**Table of calculated electronic permittivity and Debye temperature for crystals of three elements**

Listed below are 14 crystals of three elements together with their electronic permittivity and Debye temperature. Each value is the result of a PBE calculation performed in VASP.

```
crystal,structure,electronic relative permittivity,elastic Debye temperature (K)
MgBe3O4,Cm,3.09,882.31
SiGeO4,Cmmm,3.94,880.75
Li2ZrN2,P-3m1,7.64,775.24
ZrGeO4,P2_1/c,5.05,623.81
YAlO3,R32,3.93,583.77
SiGeO4,F-43m,2.18,517.81
TiSiO4,Pmma,2.65,460.43
SnTeO4,Cmmm,7.11,448.16
Zn3BeS4,P-43m,5.75,406.40
ZrHfO4,I-4m2,4.26,365.74
Si3SnO8,C2,2.47,365.49
SnSiO4,F-43m,2.25,350.38
LiTaO3,Cmcm,3.20,275.31
NaSbO2,C2/c,4.34,257.32
```

The electronic permittivity and the Debye temperature do not appear to be related in any systematic way here. The Debye temperature ranges from 257.32 K for NaSbO2 to 882.31 K for MgBe3O4. Dividing the table into the 3 crystals that contain germanium and the remainder gives mean Debye temperatures of 674.12 K and 470.05 K, respectively. Although the electronic permittivity is almost identical for SiGeO4 (Cmmm) (3.94) and YAlO3 (3.93), the Debye temperature is 880.75 K for the former and 583.77 K for the latter.